This section looks at 9 crystals of space group P-3m1 that contain platinum. For each of them, the density, mean nearest-neighbour distance and lattice parameter c were calculated with AM05, using SIESTA.

```
crystal   density (g/cm³)  mean nearest-neighbour distance (Å)   c (Å)
Cu3Pt2             13.113                                2.457  5.0264
Al3Pt2              9.811                                2.523  5.1859
Ga3Pt2             12.140                                2.533  5.2091
Sc3AuPt2           11.208                                2.817  5.7217
Sc3Au2Pt           10.924                                2.861  5.7659
Ni2Pt              14.188                                2.483  6.1500
Cu2Pt              14.004                                2.540  6.2552
Fe2Pt              13.139                                2.584  6.3772
Pd2Pt              15.566                                2.728  6.7197
```

Looking at the lattice parameter c, the two ends of the range are Pd2Pt with 6.7197 Å and Cu3Pt2 with 5.0264 Å. Crystals with a higher density mostly have a larger lattice parameter c as well, although this is a tendency and not a strict rule. Cu3Pt2 departs from this tendency: its density is higher than that of Sc3Au2Pt (13.113 g/cm³ against 10.924 g/cm³), yet its lattice parameter c is smaller (5.0264 Å against 5.7659 Å). Cu3Pt2 and Fe2Pt have nearly the same density (13.113 g/cm³ and 13.139 g/cm³), but their lattice parameter c is clearly different, 5.0264 Å for Cu3Pt2 and 6.3772 Å for Fe2Pt.